**Effective electron mass, mean nearest-neighbour distance, electron affinity and layer spacing in a set of sheets that contain antimony**

For 6 sheets that contain antimony, the effective electron mass, mean nearest-neighbour distance, electron affinity and layer spacing were calculated with PBE+D3(BJ), using GPAW, and the results are collected in the following table.

| crystal | electron mass (mₑ) | mean nearest-neighbour distance (Å) | electron affinity (eV) | layer spacing (Å) |
|---|---|---|---|---|
| BiSbI6 | 0.35 | 3.04 | 4.0 | 6.94 |
| Sb2Te2Se | 0.10 | 2.95 | 4.3 | 9.78 |
| BiSbTe3 | 0.09 | 3.05 | 4.4 | 10.07 |
| Bi3SbTe3Se3 | 0.11 | 2.92 | 4.7 | 9.96 |
| SbI3 | 0.35 | 3.03 | 3.9 | 6.87 |
| BiSbTe2S | 0.09 | 2.93 | 4.4 | 9.72 |

The effective electron mass and the layer spacing tend to move in opposite directions: where the effective electron mass is larger, the layer spacing is usually smaller. Not every pair follows this pattern. For Bi3SbTe3Se3 the effective electron mass is 0.11 mₑ and for BiSbTe2S it is 0.09 mₑ, so Bi3SbTe3Se3 has the larger effective electron mass, yet the layer spacing of Bi3SbTe3Se3, 9.96 Å, is larger than the 9.72 Å of BiSbTe2S.